Calculations with MACE-MPA-0 in MACE 0.3.16 gave the mean nearest-neighbour distance and density listed here for 12 crystals of four elements. The mean atomic mass was not a calculated result but followed from the formula.

```
crystal     structure  mean nearest-neighbour distance (Å)  mean atomic mass (u)  density (g/cm³)
Cs2LiInI6      P4/mmm                                 3.16                 114.9             4.18
Sn2Pb3Se4S        R3m                                 3.04                 120.7             7.00
YZr2Al3Ni3       Imm2                                 2.60                  58.7             5.83
ZrHfNb2N4        P3m1                                 2.24                  63.9             9.39
SrYPd4C4         F222                                 2.19                  65.0             7.43
LiYSeO           P3m1                                 2.19                  47.7             4.12
TaNbGa2N4       P-6m2                                 2.16                  58.7             9.38
RbLaCuO3         Imm2                                 2.13                  56.0             5.82
Al3GaP2N2          Pm                                 2.04                  30.1             3.28
NaLaTi2O6        Imm2                                 2.03                  35.4             4.97
La2TaAsO8          Cm                                 1.99                  55.1             6.93
TiTaSi2C4        P3m1                                 1.95                  41.6             5.69
```

As a tendency, crystals with a larger mean nearest-neighbour distance also showed a higher mean atomic mass. One exception was YZr2Al3Ni3: its mean nearest-neighbour distance was larger than that of SrYPd4C4 (2.60 Å against 2.19 Å), yet its mean atomic mass was lower (58.7 u against 65.0 u). Another pair that did not follow the tendency was LiYSeO and RbLaCuO3. LiYSeO had the larger mean nearest-neighbour distance (2.19 Å versus 2.13 Å), but its mean atomic mass was lower, at 47.7 u against 56.0 u. Of all entries, the mean nearest-neighbour distance was largest for Cs2LiInI6 (3.16 Å) and smallest for TiTaSi2C4 (1.95 Å).